Minimum direct gap and effective electron mass across crystals of three elements

The table below lists minimum direct gap and effective electron mass for 10 crystals of three elements. These are calculated values, obtained with TASK using VASP. All structures used here come from an earlier relaxation with HSE06. Keep in mind that the average atomic mass is simply worked out from the formula and involves no calculation of the crystal.

| crystal | structure | minimum direct gap (eV) | electron mass (mₑ) | mean atomic mass (u) |
|---|---|---|---|---|
| CaAg2S2 | P-3m1 | 1.978 | 0.26 | 64 |
| KGaO2 | R-3m | 5.518 | 0.41 | 35 |
| InAsO3 | R3m | 4.652 | 0.45 | 48 |
| Ba2SnO4 | I4/mmm | 4.652 | 0.45 | 65 |
| SnSiO4 | F-43m | 5.191 | 0.57 | 35 |
| BaTiO3 | Amm2 | 3.695 | 0.88 | 47 |
| YAsO3 | R3m | 6.055 | 1.10 | 42 |
| Sr3Al2O6 | I4/mmm | 3.801 | 1.18 | 38 |
| Na3VTe4 | P-43m | 1.725 | 3.52 | 79 |
| TiSiO4 | F-43m | 5.335 | 3.97 | 23 |

If you compare minimum direct gaps and mean atomic masses, the crystals with the larger minimum direct gaps mostly have the lower mean atomic masses. An example that does not fit is Ba2SnO4 against BaTiO3: 4.652 eV against 3.695 eV in minimum direct gap, but 65 u against 47 u in mean atomic mass, so the mean atomic mass of Ba2SnO4 is higher. The minimum direct gap is largest for YAsO3, with 6.055 eV, and smallest for Na3VTe4, with 1.725 eV.